### Crystals of space group R32, net spin moment per atom, formation energy and degree of spin polarisation near the Fermi level

Table of net spin moment per atom, formation energy and degree of spin polarisation near the Fermi level for 9 crystals of space group R32. The calculations were done in VASP 6.6.1 with PBEsol. For the mean atomic mass, the formula is all we need, so it isn't a result of the calculations.

```
crystal,net moment per atom (μB),formation energy (eV/atom),mean atomic mass (u),degree of spin polarisation (%)
LaSc2TiO6,0.10,-3.25,37.3,100.00
SrTi3O6,0.20,-2.96,32.7,85.38
VAlS3,0.40,-0.98,34.8,99.28
SrTiFe2O6,0.60,-2.04,34.3,71.47
YTiAl2O6,0.10,-3.09,28.7,100.00
SrZrFe2O6,0.59,-2.20,38.7,77.19
LaLuFe2O6,0.57,-2.43,52.2,67.03
SrHfFe2O6,0.59,-2.20,47.4,76.65
Fe2Pt,1.87,-0.02,102.3,52.79
```

Mean net spin moment per atom: 0.84 μB for the 5 crystals that contain iron, 0.20 μB for all others. There is a general tendency for a larger net spin moment per atom to come with a lower degree of spin polarisation near the Fermi level. Not every pair follows it. For SrZrFe2O6 the net spin moment per atom is 0.59 μB and for LaLuFe2O6 it is 0.57 μB, but the degree of spin polarisation near the Fermi level of SrZrFe2O6 (77.19 %) is higher than that of LaLuFe2O6 (67.03 %).